Calculated volume per atom, maximum zone-centre phonon frequency without LO shift, bulk modulus and elastic constant C11 for crystals that contain sulfur

For 11 crystals that contain sulfur, we calculated the volume per atom, maximum zone-centre phonon frequency without LO shift, bulk modulus and elastic constant C11 with MACE-MPA-0 in MACE, and the results are collected below.

| crystal | volume per atom (Å³) | max. phonon at Γ, no LO shift (cm⁻¹) | bulk modulus (GPa) | C11 (GPa) |
|---|---|---|---|---|
| ScTiSO6 (P312) | 10.26 | 669.1 | 164.43 | 308.63 |
| LaTiSO2 (P4/mmm) | 15.14 | 380.4 | 150.19 | 262.20 |
| VCuSO2 (P4/mmm) | 13.98 | 597.9 | 112.25 | 395.87 |
| Sc2GaInS6 (R3) | 20.95 | 318.6 | 79.93 | 123.18 |
| CaSnSO2 (P4/mmm) | 17.09 | 653.3 | 76.62 | 253.77 |
| Zn5BeTeS5 (P3m1) | 20.61 | 491.4 | 67.00 | 113.39 |
| Zn4P2S (P4/mmm) | 18.23 | 253.3 | 65.77 | 106.69 |
| Zn8Se3S5 (P3m1) | 21.52 | 308.1 | 63.59 | 104.83 |
| ZrS2O6 (Pa-3) | 17.30 | 923.1 | 63.09 | 76.77 |
| RbOs2S6 (Fd-3m) | 23.52 | 372.7 | 62.18 | 89.72 |
| CdSnTeS (R3m) | 27.11 | 155.1 | 32.57 | 57.08 |

The elastic constant C11 ranges from 57.08 GPa for CdSnTeS up to 395.87 GPa for VCuSO2. The bulk modulus and the elastic constant C11 go roughly together in this table, in that a higher bulk modulus usually comes with a higher elastic constant C11. This does not hold for ScTiSO6 and VCuSO2. The bulk modulus of ScTiSO6 is higher (164.43 GPa against 112.25 GPa), but its elastic constant C11 of 308.63 GPa is lower than the 395.87 GPa of VCuSO2. Averaged over the 5 entries that contain oxygen, the elastic constant C11 comes to 259.45 GPa, against 99.15 GPa for the remaining crystals.